## Computed ionisation energy, electron affinity and minimum direct gap of films with (100) faces

Listed are 8 films with (100) faces with their ionisation energy, electron affinity and minimum direct gap, all calculated with PBE+D3(BJ) as implemented in SIESTA 5.4.2. Structures used here come from an earlier relaxation with PBE.

| crystal | crystal structure | film | ionisation energy (eV) | electron affinity (eV) | minimum direct gap (eV) |
|---|---|---|---|---|---|
| K4I2O(100) | I4/mmm | 8.0 Å | 2.56 | 1.42 | 1.1 |
| Rb2S3(100) | Cmc2_1 | 11.3 Å | 4.02 | 2.62 | 1.4 |
| ZnSiN2(100) | Pna2_1 | 7.9 Å | 5.38 | 3.28 | 2.1 |
| MgZnO2(100) | Pmn2_1 | 9.9 Å | 5.64 | 3.45 | 2.2 |
| SiGeO4(100) | P2_1 | 4.4 Å | 8.22 | 4.02 | 4.3 |
| CdSO4(100) | Pmn2_1 | 16.4 Å | 7.33 | 4.62 | 3.0 |
| Al3Ga2As5(100) | I-4m2 | 6.1 Å | 5.16 | 4.80 | 0.7 |
| GeO2(100) | rutile | 11.2 Å | 8.05 | 6.47 | 1.6 |

As a rule, though not strictly, electron affinities and ionisation energies rise together in this table. Compare Al3Ga2As5(100) with MgZnO2(100): the electron affinity is 4.80 eV against 3.45 eV, while the ionisation energy is 5.16 eV against 5.64 eV, so the ionisation energy of Al3Ga2As5(100) is lower despite its larger electron affinity. The electron affinities span 1.42 eV (K4I2O(100)) to 6.47 eV (GeO2(100)).